Below are 8 crystals that contain hydrogen with their density of states near the Fermi level and Fermi velocity, as calculated in GPAW with r2SCAN. Before these calculations, all structures were relaxed with PBEsol. The mean atomic mass column is taken from the formula rather than from the calculations.

<table>
<tr><th>crystal</th><th>structure</th><th>DOS within 0.2 eV of the Fermi level (states/eV per atom)</th><th>mean Fermi velocity (×10⁵ m/s)</th><th>mean atomic mass (u)</th></tr>
<tr><td>TaNiH</td><td>Amm2</td><td>0.68</td><td>4.34</td><td>80.22</td></tr>
<tr><td>TaVH</td><td>Cm</td><td>0.59</td><td>4.64</td><td>77.63</td></tr>
<tr><td>HfH2</td><td>I4/mmm</td><td>0.15</td><td>5.46</td><td>60.17</td></tr>
<tr><td>LuH2</td><td>fluorite</td><td>0.18</td><td>7.78</td><td>59.00</td></tr>
<tr><td>NbH2</td><td>fluorite</td><td>0.32</td><td>5.59</td><td>31.64</td></tr>
<tr><td>ZrH2</td><td>I4/mmm</td><td>0.18</td><td>4.87</td><td>31.08</td></tr>
<tr><td>VH2</td><td>fluorite</td><td>0.45</td><td>3.56</td><td>17.65</td></tr>
<tr><td>TiH2</td><td>fluorite</td><td>0.54</td><td>2.00</td><td>16.63</td></tr>
</table>

LuH2 comes out with the highest Fermi velocity, at 7.78 ×10⁵ m/s, while TiH2 has the lowest Fermi velocity, at 2.00 ×10⁵ m/s. There is a rough trend that the density of states near the Fermi level is lower where the Fermi velocity is higher.

TaNiH and TiH2 do not follow this. The Fermi velocity of TaNiH is higher (4.34 ×10⁵ m/s versus 2.00 ×10⁵ m/s), but its density of states near the Fermi level of 0.68 states/eV per atom is higher than the 0.54 states/eV per atom of TiH2. TaVH and VH2 are a further case. With a Fermi velocity of 4.64 ×10⁵ m/s against 3.56 ×10⁵ m/s, TaVH has the higher Fermi velocity, and still its density of states near the Fermi level is higher: 0.59 states/eV per atom for TaVH, 0.45 states/eV per atom for VH2.